We calculated the minimum optical phonon frequency, mean nearest-neighbour distance and Young's modulus of 12 crystals that contain copper using PET-OMat-S as implemented in UPET 0.3.1. The table below collects the values.

| crystal | structure | min. optical phonon at Γ (cm⁻¹) | mean nearest-neighbour distance (Å) | Young's modulus (GPa) |
|---|---|---|---|---|
| AlInCo2Cu2 | P-6m2 | -76.2 | 2.44 | 102.18 |
| NiCuAg4Sn2 | P-4m2 | 52.4 | 2.78 | 49.13 |
| CuGeAsSe | R3m | 53.1 | 2.40 | 70.48 |
| CuAg2Sn | P2_1/m | 59.0 | 2.78 | 52.40 |
| Ni2CuSn | Ama2 | 79.9 | 2.56 | 137.42 |
| Al5Ni3Cu2 | P4/mmm | 88.2 | 2.51 | 157.57 |
| Ta2AlCu | P4/mmm | 90.2 | 2.78 | 160.54 |
| Al2CuRu | Amm2 | 95.5 | 2.57 | 198.64 |
| GaCuW2O8 | P2 | 108.4 | 1.92 | 171.60 |
| MnCoCu5Pd | Pmm2 | 112.5 | 2.54 | 137.46 |
| Al2NiCu | P2/m | 119.9 | 2.55 | 135.44 |
| Ta2CuRu | P4mm | 126.6 | 2.67 | 197.62 |

The minimum optical phonon frequency and the Young's modulus tended to go up together in this table. Not every pair followed this tendency. Al2NiCu had the higher minimum optical phonon frequency (119.9 cm⁻¹ against 90.2 cm⁻¹ for Ta2AlCu), yet its Young's modulus was lower: 135.44 GPa against 160.54 GPa. A similar departure appeared when CuAg2Sn was set beside AlInCo2Cu2. Although the minimum optical phonon frequency of CuAg2Sn was higher, at 59.0 cm⁻¹ to -76.2 cm⁻¹, its Young's modulus was lower, at 52.40 GPa against 102.18 GPa. For the 3 crystals that contain tin, the average Young's modulus was 79.65 GPa. The remaining crystals averaged 147.95 GPa. Where the table listed a negative phonon frequency, it was recording an imaginary one. Any imaginary frequency meant that the structure, as arranged here, was not stable.